Using VASP and r2SCAN, we determined the volume per atom and formation energy of 18 crystals of space group I-4m2. The table summarizes these results.

```
crystal     volume per atom (Å³)  formation energy (eV/atom)
B3PN2                      7.667                     −0.5872
Sc3Ti2N3O4                11.362                     −2.4650
Zn4CuO5                   11.770                     −1.4131
NbCrO4                    11.994                     −2.6816
Zr2Hf2CN2                 13.847                     −1.4332
YNbO4                     14.721                     −3.3837
AlIn2AsN2                 16.861                     −0.3967
CsAlF4                    19.108                     −3.5498
LaSiGe                    23.002                     −0.7123
Cd4TeSeS2                 23.085                     −0.5715
KNaHCl                    23.776                     −1.1380
Zn5TeSe4                  23.836                     −0.7763
AlGa2SbAs2                24.763                     −0.4058
In5As4N                   25.379                     −0.2233
Ga4InSb5                  30.131                     −0.2206
GaIn2Sb2As                30.819                     −0.2694
AlIn2Bi2P                 31.778                     −0.1004
SnBiSbTe4                 34.828                     −0.1014
```

Crystals with a larger volume per atom mostly showed a higher formation energy as well. One deviation concerned CsAlF4 and B3PN2. Although CsAlF4 had the larger volume per atom, with 19.108 Å³ against 7.667 Å³, its formation energy (−3.5498 eV/atom) was lower than that of B3PN2 (−0.5872 eV/atom). The trend was likewise not followed by Zn5TeSe4 relative to AlIn2AsN2. The volume per atom was 23.836 Å³ for Zn5TeSe4 and 16.861 Å³ for AlIn2AsN2, while the formation energy was −0.7763 eV/atom for Zn5TeSe4 and −0.3967 eV/atom for AlIn2AsN2, so a larger volume per atom was paired with a formation energy that was lower. The calculations placed SnBiSbTe4 at the top of the range in volume per atom, with 34.828 Å³, and B3PN2 at the bottom, with 7.667 Å³.